Table of minimum direct gap, electron affinity and ionisation energy for sheets that contain bromine

GPAW 26.7.0 calculations with PBEsol+D3(BJ) gave the minimum direct gap, electron affinity and ionisation energy of the 11 sheets that contain bromine in the table. Relaxation of the structures had been done earlier, with PBE+D3(BJ).

```
crystal              form  minimum direct gap (eV)  electron affinity (eV)  ionisation energy (eV)
AlBr3            2 layers                      3.9                    2.79                   6.606
Mg2BrCl3         2 layers                      5.4                    2.71                   8.143
LiBiBr2Cl2       5 layers                      2.8                    4.26                   6.767
GaCuBr4          2 layers                      0.3                    4.66                   4.859
SbBr3            2 layers                      2.3                    4.34                   6.636
Cd3HgBr3Cl5  single layer                      2.7                    4.68                   7.390
Bi2BrClO2    single layer                      2.5                    4.78                   7.174
MgZnBr4          3 layers                      3.4                    3.78                   7.110
CaHBr        single layer                      4.1                    2.86                   6.974
MgGeBr6      single layer                      1.5                    5.44                   6.932
LiBiBr4          2 layers                      2.5                    4.56                   6.953
```

- The largest minimum direct gap belongs to Mg2BrCl3, at 5.4 eV, and the smallest minimum direct gap to GaCuBr4, at 0.3 eV.
- A larger minimum direct gap generally goes with a smaller electron affinity here, though not in every case.
- An exception: Cd3HgBr3Cl5 has a larger minimum direct gap than SbBr3 (2.7 eV against 2.3 eV), yet its electron affinity is larger (4.68 eV against 4.34 eV).